The table below lists the elastic constant C13, density, volume per atom and minimum direct gap of 10 crystals that contain phosphorus, which I calculated with HSE06 in VASP.

\begin{tabular}{lrrrrr}
\hline
crystal & structure & C13 (GPa) & density (g/cm³) & volume per atom (Å³) & minimum direct gap (eV) \\
\hline
B2PN & P-4m2 & 117.9 & 3.2 & 8.6 & 1.3 \\
InCdPS & R3m & 39.5 & 4.7 & 25.6 & 1.6 \\
InP & wurtzite & 34.6 & 4.7 & 25.6 & 1.5 \\
Al4GaAs3P2 & I-4m2 & 57.8 & 3.5 & 21.8 & 2.3 \\
MgSiP2 & I-42d & 67.2 & 2.3 & 20.7 & 2.0 \\
ScCdPS & R3m & 48.8 & 3.6 & 25.7 & 3.1 \\
CaMg2AsP & P3m1 & 27.9 & 2.9 & 22.4 & 2.8 \\
CdGeP2 & I-42d & 58.1 & 4.6 & 22.5 & 1.7 \\
CdSiP2 & I-42d & 66.9 & 4.0 & 21.2 & 2.0 \\
SrMg2AsP & P3m1 & 27.1 & 3.3 & 24.0 & 2.6 \\
\hline
\end{tabular}

Crystals with a larger volume per atom tend to have a lower elastic constant C13, though not in every case. An example against the trend: ScCdPS has a larger volume per atom than CaMg2AsP, 25.7 Å³ compared with 22.4 Å³, and still a higher elastic constant C13, 48.8 GPa compared with 27.9 GPa. I find the highest elastic constant C13 for B2PN, 117.9 GPa, and the lowest elastic constant C13 for SrMg2AsP, 27.1 GPa.